### Minimum direct gap and mean nearest-neighbour distance of crystals of space group I-42d that contain oxygen from calculation

Using the unnamed code with r2SCAN, we calculated the minimum direct gap and mean nearest-neighbour distance of 9 crystals of space group I-42d that contain oxygen, and the results are collected in the table. Unlike the other columns, the mean atomic mass comes directly from the formula, not from calculation.

```
crystal  mean atomic mass (u)  minimum direct gap (eV)  mean nearest-neighbour distance (Å)
CO2                      14.7                      9.0                                 1.39
RbPH2O4                  22.8                      6.2                                 1.46
SiO2                     20.0                      6.6                                 1.61
Zn2SiO4                  31.8                      3.5                                 1.73
GeO2                     34.9                      4.8                                 1.74
LiAlO2                   16.5                      6.1                                 1.82
SnO2                     50.2                      3.0                                 1.94
GaAgO2                   52.4                      0.6                                 1.98
MgCdO2                   42.2                      1.7                                 2.03
```

In general, a larger minimum direct gap goes with a smaller mean nearest-neighbour distance in this table. LiAlO2 and Zn2SiO4 run against this tendency: LiAlO2 has the larger minimum direct gap of the two (6.1 eV against 3.5 eV), yet its mean nearest-neighbour distance is larger (1.82 Å against 1.73 Å).